### Maximum zone-centre phonon frequency without LO shift, elastic constant C44 and transverse speed of sound of crystals of space group R3m

For 7 crystals of space group R3m I calculated the maximum zone-centre phonon frequency without LO shift, elastic constant C44 and transverse speed of sound with EAM, using LAMMPS 22 Jul 2025. The results are in the table below.

| crystal | max. phonon at Γ, no LO shift (cm⁻¹) | C44 (GPa) | transverse speed of sound (km/s) |
|---|---|---|---|
| Al2CuAg2 | 283.7 | 30 | 2.204 |
| Ta3WMo3 | 227.9 | 94 | 2.615 |
| Fe2Co2Pt | 284.9 | 42 | 1.955 |
| Fe2Co2Pd | 281.2 | 45 | 2.321 |
| Fe2Co2Ni | 290.9 | 42 | 2.368 |
| Ti2Cu2Ag | 268.8 | 32 | 2.149 |
| TiAl2Ag | 279.2 | 20 | 2.198 |

- I see no clear relation between maximum zone-centre phonon frequency without LO shift and transverse speed of sound in this table.
- For the crystals that contain iron, 3 in all, the maximum zone-centre phonon frequency without LO shift averages 285.7 cm⁻¹. For the remaining ones it averages 264.9 cm⁻¹.
- Of all entries, Fe2Co2Ni has the highest maximum zone-centre phonon frequency without LO shift, at 290.9 cm⁻¹, and Ta3WMo3 has the lowest, at 227.9 cm⁻¹.
- I do not find a consistent direction in the maximum zone-centre phonon frequency without LO shift along Fe2Co2Ni 290.9 cm⁻¹, Fe2Co2Pd 281.2 cm⁻¹, Fe2Co2Pt 284.9 cm⁻¹, even though only one element moves down its group.